For 7 crystals that contain gallium we now have density, maximum zone-centre phonon frequency without LO shift and formation energy, calculated at the PET-OMat-S level in UPET. They are all in the table. Keep in mind that these calculations say nothing about whether every crystal here can actually be made. Some exist only on paper.

<table>
<tr><th>crystal</th><th>structure</th><th>density (g/cm³)</th><th>max. phonon at Γ, no LO shift (cm⁻¹)</th><th>formation energy (eV/atom)</th></tr>
<tr><td>CaZrGa2Si2</td><td>Imm2</td><td>4.722</td><td>415.2</td><td>-0.36</td></tr>
<tr><td>Zr2GaSi3</td><td>C2/m</td><td>5.420</td><td>403.2</td><td>-0.62</td></tr>
<tr><td>Sc2NbVGa4Sb4</td><td>C222</td><td>6.934</td><td>255.2</td><td>-0.23</td></tr>
<tr><td>Ga2SbAs</td><td>P3m1</td><td>5.183</td><td>233.4</td><td>-0.20</td></tr>
<tr><td>GaNi4Sn2Sb</td><td>I4/mmm</td><td>7.971</td><td>227.6</td><td>0.07</td></tr>
<tr><td>Zr3Hf2Ga</td><td>P-6m2</td><td>8.785</td><td>206.0</td><td>-0.11</td></tr>
<tr><td>GaInTeSe</td><td>Ima2</td><td>5.483</td><td>203.8</td><td>-0.30</td></tr>
</table>

The density runs from 4.722 g/cm³ for CaZrGa2Si2 up to 8.785 g/cm³ for Zr3Hf2Ga. There is a general tendency for a higher formation energy to come with a higher density. Compare Ga2SbAs with GaInTeSe: formation energy is -0.20 eV/atom and -0.30 eV/atom, density is 5.183 g/cm³ and 5.483 g/cm³. So Ga2SbAs has the higher formation energy but the lower density.